# Computed electron affinity, ionisation energy and band gap of films with (100) faces that contain phosphorus

For 6 films with (100) faces that contain phosphorus we compute the electron affinity, ionisation energy and band gap with PBEsol in VASP. The table gives the values. We take the crystal structures as relaxed with PBE and do not relax them again.

```
crystal,crystal structure,film,electron affinity (eV),ionisation energy (eV),band gap (eV)
ScPO4(100),I-4,14.3 Å,4.019,6.856,2.837
Al3B2P5(100),Imm2,3.6 Å,4.253,5.657,1.403
Al3AsP2(100),I-4m2,7.9 Å,4.380,5.573,1.193
Al2Ga3P5(100),I-4m2,7.8 Å,4.282,5.524,1.243
In3SbP2(100),I-4m2,4.4 Å,3.786,4.774,0.988
LiP5(100),Pna2_1,10.5 Å,3.881,4.492,0.610
```

The band gap is largest for ScPO4(100), at 2.837 eV, and smallest for LiP5(100), at 0.610 eV. Sorting by band gap, we find that the ionisation energy mostly rises along with it. Al2Ga3P5(100) departs from this tendency. Its band gap is larger than that of Al3AsP2(100) (1.243 eV against 1.193 eV), but its ionisation energy is lower (5.524 eV against 5.573 eV).